### Calculated density and mean nearest-neighbour distance for crystals that contain germanium

Here you find 11 crystals that contain germanium, each with its density and mean nearest-neighbour distance. These numbers come from PET-MAD-S 1.6 calculations run in UPET.

```
crystal,structure,density (g/cm³),mean nearest-neighbour distance (Å)
Pd2Ge,P6_3/mmc,10.639,2.584
HfTiCu2Ge2,I4mm,9.090,2.563
Ti4Co7Ge6,Im-3m,7.902,2.443
TiGe3O8,P2,5.794,1.865
Cu2HgGeS4,I-42m,5.513,2.306
Zr3GeO8,Immm,5.499,1.978
Ge2TeS,R-3m,5.444,2.815
GeSn,R3m,5.432,2.646
SiGe15,Pm,5.091,2.447
Si4GeSn3,P3m1,4.345,2.511
GeO2,P6_3/mmc,2.808,1.713
```

Of all crystals here, GeO2 comes out with the smallest mean nearest-neighbour distance, 1.713 Å. At the other end is Ge2TeS, with 2.815 Å. For these crystals, the mean nearest-neighbour distance and the density appear to be unrelated.